Calculated surface energy and mean nearest-neighbour distance for films with (0001) faces

Below are the surface energy and mean nearest-neighbour distance of 9 films with (0001) faces. None of these values is measured: each was calculated with SevenNet-l3i5, using SevenNet 0.13.0.

| crystal | crystal structure | film | surface energy (J/m²) | mean nearest-neighbour distance (Å) |
|---|---|---|---|---|
| Re(0001) | hcp | 11.1 Å | 2.3 | 2.75 |
| Co(0001) | hcp | 5.9 Å | 2.1 | 2.48 |
| VSi2(0001) | P6_422 | 8.5 Å | 1.9 | 2.52 |
| Y2O3(0001) | R-3c | 10.1 Å | 1.3 | 2.19 |
| WSiGe(0001) | P3_212 | 8.9 Å | 1.2 | 2.53 |
| Ni3S2(0001) | R32 | 4.8 Å | 1.0 | 2.20 |
| Lu2O3(0001) | P-3m1 | 5.6 Å | 0.8 | 2.23 |
| Nb3Te4(0001) | P6_3/m | 7.2 Å | 0.6 | 2.74 |
| Te(0001) | P3_121 | 8.0 Å | 0.2 | 2.73 |

- Of the crystals in the table, Re(0001) has the highest surface energy (2.3 J/m²) and Te(0001) the lowest surface energy (0.2 J/m²).
- Knowing the mean nearest-neighbour distance of a crystal in this table tells us little about its surface energy.
- Re(0001) and Nb3Te4(0001) have nearly the same mean nearest-neighbour distance (2.75 Å and 2.74 Å), but clearly different values of surface energy: 2.3 J/m² and 0.6 J/m².